### Point defects in crystals that contain oxygen and their maximum atomic spin moment, outward shift of the neighbours and maximum gap near the Fermi level

We calculated the maximum atomic spin moment, outward shift of the neighbours and maximum gap near the Fermi level of 18 point defects in crystals that contain oxygen with r2SCAN, using VASP 6.6.1, and the results are listed below.

| crystal | crystal structure | defect | max. spin moment of an atom (μB) | mean outward shift of neighbours (Å) | max. gap near the Fermi level (eV) |
|---|---|---|---|---|---|
| MnRh2O4 | spinel | Rh-on-Mn antisite, cell of 28 atoms | 4.369 | 0.06 | 0.785 |
| MgZn2CdO4 | R3m | Cd vacancy, cell of 31 atoms | 0.503 | 0.12 | 0.951 |
| LuNbO4 | P2/c | Lu vacancy, cell of 23 atoms | 0.451 | 0.18 | 2.549 |
| SiGeO4 | P-42_1m | Si vacancy, cell of 23 atoms | 0.571 | 0.11 | 3.582 |
| Sr2MnO4 | I4/mmm | Sr vacancy, cell of 27 atoms | 2.671 | 0.08 | 0.780 |
| YVO4 | I4_1/amd | Y vacancy, cell of 35 atoms | 0.406 | 0.08 | 2.877 |
| K2PO3F | Pnma | K vacancy (8-fold site), cell of 27 atoms | 0.139 | 0.08 | 5.390 |
| HfTi3O8 | C222 | O vacancy (site 2 of 3), cell of 35 atoms | 0.000 | 0.04 | 2.648 |
| CdO | wurtzite | Cd vacancy, cell of 35 atoms | 0.307 | 0.31 | 0.250 |
| Li2TaNbO6 | R3 | Li-on-Ta antisite, cell of 40 atoms | 0.870 | 0.08 | 2.032 |
| MgZn2O3 | R3 | Mg vacancy (site 2 of 2), cell of 23 atoms | 0.325 | 0.24 | 1.990 |
| Ga2CdO4 | spinel | Cd vacancy, cell of 27 atoms | 0.430 | 0.04 | 1.511 |
| MgAlInO4 | Imma | In vacancy, cell of 27 atoms | 0.446 | 0.07 | 3.004 |
| LiHO | – | H vacancy, sheet, cell of 23 atoms | 0.724 | 0.13 | 2.565 |
| LiO | P6_3/mmc | Li vacancy (site 1 of 2), cell of 31 atoms | 0.067 | 0.08 | 2.852 |
| MgCr2O4 | spinel | Mg vacancy, cell of 27 atoms | 2.771 | 0.13 | 1.586 |
| ZrHfO4 | Pmn2_1 | Zr vacancy, cell of 23 atoms | 0.689 | 0.18 | 3.021 |
| Mg2Al3GaO8 | Cm | Mg vacancy (site 2 of 2), cell of 27 atoms | 0.517 | 0.15 | 3.291 |

We do not see any clear link between maximum atomic spin moment and outward shift of the neighbours for these crystals. Compare the Lu vacancy in LuNbO4 and the In vacancy in MgAlInO4. Their maximum atomic spin moment is close (0.451 μB versus 0.446 μB), while their outward shift of the neighbours is not (0.18 Å versus 0.07 Å).